Computed Fermi velocities of crystals of space group Cmcm

The table lists the Fermi velocities of 6 crystals of space group Cmcm, which we calculate with LDA (VWN) in FLEUR MaX-R8.1. Before these calculations, we relax the crystal structures with PBEsol. We take the mean atomic mass directly from the formula, not from the calculations.

| crystal | mean Fermi velocity (×10⁵ m/s) | mean atomic mass (u) |
|---|---|---|
| ScCu | 2.56 | 54 |
| AuBr | 3.72 | 138 |
| VB | 3.90 | 31 |
| Pt | 3.95 | 195 |
| MoB | 5.74 | 53 |
| WB | 6.55 | 97 |

The largest value of the Fermi velocity belongs to WB (6.55 ×10⁵ m/s) and the smallest to ScCu (2.56 ×10⁵ m/s). The Fermi velocity does not follow the mean atomic mass in any clear way across these crystals.